### Table of maximum shift of a host atom and defect formation energy for point defects in crystals that contain germanium

I used UPET 0.3.1 with PET-OMat-S to calculate the maximum shift of a host atom and defect formation energy for 15 point defects in crystals that contain germanium. The table gives the values I obtained.

```
crystal	crystal structure	defect	max. shift of a host atom (Å)	defect formation energy (eV)
WMoSi3Ge	Amm2	W-on-Ge antisite, cell of 36 atoms	0.02	2.0
SiGe	wurtzite	Si-on-Ge antisite, cell of 48 atoms	0.04	-0.1
SiGe2	Pmn2_1	Si-on-Ge antisite (next to 4 Ge), cell of 24 atoms	0.05	0.0
Si5Ge3Sn4	Cm	Ge-on-Si antisite (site 2 of 5), cell of 36 atoms	0.05	-0.2
NaAlGe	P4/nmm	Ge-on-Al antisite, cell of 24 atoms	0.06	0.5
Cr6CdGe	Pm-3	Ge-on-Cd antisite, cell of 32 atoms	0.08	-2.6
AlCuGe2P4	I-4	P-on-Al antisite, cell of 32 atoms	0.10	2.4
Si5GeN8	Pm	N vacancy (site 1 of 8), cell of 27 atoms	0.10	4.6
Ni3Pt5Si6Ge2	Pm	Si vacancy (site 6 of 6), cell of 31 atoms	0.15	1.3
Si3GeO8	Cmmm	Li interstitial, cell of 25 atoms	0.17	1.4
SiGe3Sn2	P3m1	Si-on-Sn antisite (site 1 of 4), cell of 36 atoms	0.22	0.0
GeBiTe2	R-3m	Bi vacancy, cell of 27 atoms	0.28	-0.8
Si5Ge5Pb2	P3m1	H interstitial, cell of 37 atoms	0.38	0.7
CuGeAsSe	R3m	Se interstitial, cell of 29 atoms	1.25	1.6
SiGe5Sn2	R3m	Si vacancy, cell of 31 atoms	1.91	1.3
```

At the top of the range for maximum shift of a host atom is the Si vacancy in SiGe5Sn2 with 1.91 Å, and at the bottom is the W-on-Ge antisite in WMoSi3Ge with 0.02 Å. The defect formation energy and the maximum shift of a host atom do not seem to be related in any clear way here. I treated the defects as neutral, and the defect energies are given for exchange of atoms with the pure elements.